# C-axis product of resistivity and mean free path, Debye temperature and lattice parameter c of crystals with the hcp structure

The table below lists c-axis product of resistivity and mean free path, Debye temperature and lattice parameter c for 11 crystals with the hcp structure, all calculated with PBEsol in the unnamed code.

```
crystal  c-axis product of resistivity and mean free path (×10⁻¹⁶ Ω m²)  elastic Debye temperature (K)   c (Å)
Ti                                                                9.729                            403  4.5898
Ag                                                                8.756                            239  4.7379
Lu                                                                5.809                            201  5.3531
Ru                                                                3.779                            582  4.2508
Sc                                                                5.057                            380  5.0819
Tc                                                                3.797                            501  4.3585
Os                                                                4.314                            484  4.3101
Na                                                               13.901                            170  6.0946
Y                                                                 6.173                            250  5.5935
Re                                                                4.473                            407  4.4505
Al                                                                4.424                            385  4.6703
```

Ru has the highest Debye temperature here (582 K), and Na the lowest (170 K). Crystals with a larger lattice parameter c mostly have a lower Debye temperature, though not in every case. Sc goes against this: its lattice parameter c is larger than that of Ag (5.0819 Å against 4.7379 Å), yet its Debye temperature is higher, 380 K against 239 K.